### Calculated band gaps of crystals that contain gallium

Given below are band gaps of 8 crystals that contain gallium, as calculated with LDA using GPAW. The geometries used here come from an earlier relaxation with PBE. The mean atomic mass is not a calculated result. It follows from the formula.

```json
[
  {"crystal": "GaAg3Au3Sb", "structure": "R3m", "band gap (eV)": 0.00, "mean atomic mass (u)": 138.25},
  {"crystal": "Ga2Te3", "structure": "Cc", "band gap (eV)": 0.45, "mean atomic mass (u)": 104.45},
  {"crystal": "Ga2SbAs", "structure": "P-4m2", "band gap (eV)": 0.00, "mean atomic mass (u)": 84.03},
  {"crystal": "AlGa3Sb3N", "structure": "P3m1", "band gap (eV)": 0.00, "mean atomic mass (u)": 76.93},
  {"crystal": "AlGa2As3", "structure": "Imm2", "band gap (eV)": 0.51, "mean atomic mass (u)": 65.20},
  {"crystal": "Mn3GaN", "structure": "Pm-3m", "band gap (eV)": 0.00, "mean atomic mass (u)": 49.71},
  {"crystal": "SrScGaO4", "structure": "I4mm", "band gap (eV)": 3.02, "mean atomic mass (u)": 38.04},
  {"crystal": "LiGaF4", "structure": "R-3m", "band gap (eV)": 4.05, "mean atomic mass (u)": 25.44}
]
```

The 3 crystals that contain antimony have a mean band gap of 0.00 eV, the others a mean of 1.61 eV. A larger band gap mostly goes with a lower mean atomic mass here. Against this trend, the mean atomic mass of Ga2Te3 (104.45 u) is higher than that of Mn3GaN (49.71 u), even though the band gap of Ga2Te3 (0.45 eV) is larger than that of Mn3GaN (0.00 eV).